VASP 6.6.1 calculations at the SCAN level gave the Young's modulus, effective electron mass, effective hole mass and formation energy of the 12 crystals of three elements listed here.

```
crystal                Young's modulus (GPa)  electron mass (mₑ)  hole mass (mₑ)  formation energy (eV/atom)
ZrPtGe (half-Heusler)                    206               1.162           0.360                      −1.322
Ca4TeS3 (Pm-3m)                           97               0.395           0.433                      −2.206
BaTiS3 (R3m)                              89               0.572           0.535                      −1.903
Al4As3P (P-43m)                          115               0.303           0.283                      −0.634
Al3SbAs2 (P3m1)                          100               0.330           0.243                      −0.430
GaB3P4 (P-43m)                           274               0.254           0.252                      −0.271
Ba3SeS2 (P-6m2)                           57               0.639           1.880                      −2.351
TiSiO4 (Cmmm)                            381               0.914           1.740                      −3.112
NaLi2As (Heusler)                         64               0.302           0.321                      −0.700
Al4SbAs3 (P-43m)                         104               0.190           0.230                      −0.471
Al4Sb3As (I-42m)                          88               0.224           0.203                      −0.291
Al2SbAs (P-4m2)                           95               0.172           0.213                      −0.367
```

- TiSiO4 has the highest Young's modulus in the table (381 GPa), and Ba3SeS2 has the lowest (57 GPa).
- No clear trend links Young's modulus and effective electron mass across these crystals.
- Mean Young's modulus: 94 GPa for the 6 crystals that contain arsenic, 184 GPa for the rest.